Below are volume per atom, band gap and minimum optical phonon frequency for 8 crystals that contain aluminium. The values were computed with r2SCAN, using VASP.

| crystal | structure | volume per atom (Å³) | band gap (eV) | min. optical phonon at Γ (cm⁻¹) |
|---|---|---|---|---|
| YScAl2O6 | P-3m1 | 11.1 | 4.7 | 127 |
| AlBN2 | R3m | 8.2 | 3.8 | 319 |
| SrLaAlO4 | I4mm | 12.7 | 3.5 | 123 |
| AlH3 | R-3c | 8.3 | 3.1 | 332 |
| Al3InP4 | I-42m | 21.6 | 2.0 | 113 |
| Al3Sb2As | Imm2 | 27.2 | 1.3 | 71 |
| Al2Mo | I4/mmm | 15.2 | 0.0 | 253 |
| MnAlCo2 | Heusler | 11.3 | 0.0 | 246 |

Of the crystals listed, Al3Sb2As has the largest volume per atom and AlBN2 the smallest. Crystals with a higher minimum optical phonon frequency mostly have a smaller volume per atom. Against the tendency: minimum optical phonon frequency 253 cm⁻¹ for Al2Mo and 127 cm⁻¹ for YScAl2O6, volume per atom 15.2 Å³ and 11.1 Å³. The volume per atom of Al2Mo is thus larger despite its higher minimum optical phonon frequency.